The table lists the Poisson's ratio, band gap and Debye temperature of 12 crystals of four elements, all calculated with PBEsol in VASP 6.6.1.

| crystal | Poisson's ratio | band gap (eV) | elastic Debye temperature (K) |
|---|---|---|---|
| Mg3CdSeS3 (Pmm2) | 0.3606 | 2.0 | 273.1 |
| CsRbSb2O6 (Fm-3m) | 0.1887 | 0.0 | 528.9 |
| NaCo2AgO4 (C2/m) | 0.3726 | 0.4 | 405.5 |
| CaLi4MgSi2 (R3m) | 0.2359 | 0.0 | 404.5 |
| Sc4ZnCdO8 (F-43m) | 0.3195 | 3.0 | 535.5 |
| TaNbVC3 (I4mm) | 0.2239 | 0.0 | 716.1 |
| Ta2WMoP4 (Pmm2) | 0.2465 | 0.0 | 487.3 |
| Al2In2Sb3As (Pmm2) | 0.2863 | 0.3 | 241.5 |
| RbHf2InO6 (P4/mmm) | 0.2751 | 1.5 | 438.4 |
| BaNbPO2 (P4/mmm) | 0.2693 | 0.0 | 457.9 |
| CaMg2PN (P4/mmm) | 0.1748 | 0.2 | 657.9 |
| GaInBN3 (Imm2) | 0.2893 | 1.1 | 608.8 |

In general, a higher Poisson's ratio goes with a larger band gap in this table. An exception is CaLi4MgSi2 against CaMg2PN: CaLi4MgSi2 has the higher Poisson's ratio of the two (0.2359 against 0.1748), yet its band gap of 0.0 eV is smaller than that of CaMg2PN (0.2 eV). At 0.3726, the Poisson's ratio of NaCo2AgO4 is the highest in the set. That of CaMg2PN, 0.1748, is the lowest. The 3 crystals that contain phosphorus have a mean Poisson's ratio of 0.2302, the others one of 0.2835.

Band gaps calculated with PBEsol are usually smaller than measured ones.